### Table: volume per atom and Fermi velocity of crystals of space group C2/m

Here are volume per atom and Fermi velocity for 6 crystals of space group C2/m. None of these are measured. They were calculated with PBEsol in VASP.

```
crystal  volume per atom (Å³)  mean Fermi velocity (×10⁵ m/s)
Al3Pt                    15.2                            8.05
AlPb                     23.9                           11.22
Te                       31.2                            7.61
Co2NiPt                  11.7                            2.96
Cu3Ir                    12.2                            3.77
NiRu                     11.9                            3.26
```

Sort the crystals by Fermi velocity. The volume per atom then mostly rises along the list. So a higher Fermi velocity tends to go with a larger volume per atom. Compare Al3Pt with Te. Al3Pt has the higher Fermi velocity: 8.05 ×10⁵ m/s against 7.61 ×10⁵ m/s. Its volume per atom is smaller, though: 15.2 Å³ against 31.2 Å³. The volume per atom ranges from 11.7 Å³ for Co2NiPt to 31.2 Å³ for Te.